Below, the density of states near the Fermi level and Fermi velocity are listed for 6 crystals that contain tellurium. These values were obtained from calculations with WC in FLEUR MaX-R8.1. The crystal structures had been relaxed with r2SCAN before these calculations were made.

```
crystal  structure  DOS within 0.2 eV of the Fermi level (states/eV per atom)  mean Fermi velocity (×10⁵ m/s)
TiTe       WC type                                                        0.3                            1.94
ZrTe       WC type                                                        0.2                            2.63
InSnTe2     P4/mmm                                                        0.4                            5.84
LaTe     rock salt                                                        0.7                            6.08
HgTe     rock salt                                                        0.6                            8.06
InTe     rock salt                                                        0.5                            9.61
```

Where the density of states near the Fermi level is higher, the Fermi velocity is mostly higher too. Against this tendency, LaTe has a higher density of states near the Fermi level than InTe (0.7 states/eV per atom against 0.5 states/eV per atom) and still a lower Fermi velocity (6.08 ×10⁵ m/s against 9.61 ×10⁵ m/s). The density of states near the Fermi level is highest for LaTe (0.7 states/eV per atom) and lowest for ZrTe (0.2 states/eV per atom).